# Results for crystals that contain cadmium: mean nearest-neighbour distance, Debye temperature and Poisson's ratio

This table contains calculated values of mean nearest-neighbour distance, Debye temperature and Poisson's ratio for 10 crystals that contain cadmium. The calculations used MACE-MPA-0 and were carried out in MACE 0.3.16. The mean atomic mass is not a calculated result. It follows directly from the chemical formula.

| crystal | structure | mean nearest-neighbour distance (Å) | elastic Debye temperature (K) | mean atomic mass (u) | Poisson's ratio |
|---|---|---|---|---|---|
| ZnCd2Hg3Te6 | P1 | 2.80 | 149 | 138 | 0.3265 |
| Cd3Ni2AgPtSn3 | Pm | 2.69 | 204 | 111 | 0.3508 |
| Zn2Cd2Se3S | Pm | 2.49 | 219 | 78 | 0.3314 |
| Zn2CdTeS2 | Imm2 | 2.47 | 222 | 72 | 0.3406 |
| Zn6Cd6Te2SeS9 | P31m | 2.45 | 231 | 70 | 0.3337 |
| MnCd2Re5Ge4 | Cmmm | 2.61 | 280 | 125 | 0.3183 |
| Cd2SnO4 | Imma | 2.14 | 334 | 58 | 0.3488 |
| Cr6CdGe | Pm-3 | 2.25 | 414 | 62 | 0.3355 |
| MgZn4CdO6 | Cmmm | 2.13 | 465 | 41 | 0.3290 |
| MgScGa3CdO8 | R3m | 2.04 | 492 | 37 | 0.3276 |

The largest value of Poisson's ratio is found for Cd3Ni2AgPtSn3, the smallest for MnCd2Re5Ge4. The two values are 0.3508 and 0.3183. Sorting the entries by Poisson's ratio does not produce any recognizable order in mean atomic mass.